Point defects in crystals that contain germanium: maximum gap near the Fermi level and maximum atomic spin moment

So we have 10 point defects in crystals that contain germanium. For each, the table shows the maximum gap near the Fermi level and maximum atomic spin moment, calculated with r2SCAN. The code was GPAW. The geometries here were relaxed with PBEsol first. These calculations used them as they were.

| crystal | crystal structure | defect | max. gap near the Fermi level (eV) | max. spin moment of an atom (μB) |
|---|---|---|---|---|
| Zr3GeO8 | I-42m | In-doped, cell of 24 atoms | 4.40 | 0.060 |
| GeO2 | P4_12_12 | 12.5% Ga | 3.83 | 0.134 |
| ScNbGe2O8 | I-4 | Nb-on-Ge antisite (site 1 of 2), cell of 24 atoms | 2.98 | 0.387 |
| Si5GeN8 | I-4 | Si vacancy (site 2 of 2), cell of 27 atoms | 2.59 | 0.261 |
| Si3Ge3N8 | R-3m | Ge vacancy (4-fold site), cell of 27 atoms | 1.76 | 0.274 |
| Ge2Se3S | C2 | B-doped, cell of 36 atoms | 1.47 | 0.144 |
| Rb2GeS3 | C2/m | 16.7% Br | 1.01 | 0.178 |
| Ge3N4 | I-43d | N vacancy, cell of 27 atoms | 1.01 | 0.086 |
| GeSiC2 | R3m | C interstitial, cell of 29 atoms | 0.83 | 0.258 |
| K2GeAs2 | Ibam | As vacancy, cell of 29 atoms | 0.51 | 0.083 |

In this set of crystals, the maximum gap near the Fermi level and the maximum atomic spin moment don't show a clear connection. Mean maximum gap near the Fermi level: 3.74 eV for the 3 crystals that contain oxygen, 1.31 eV for the others.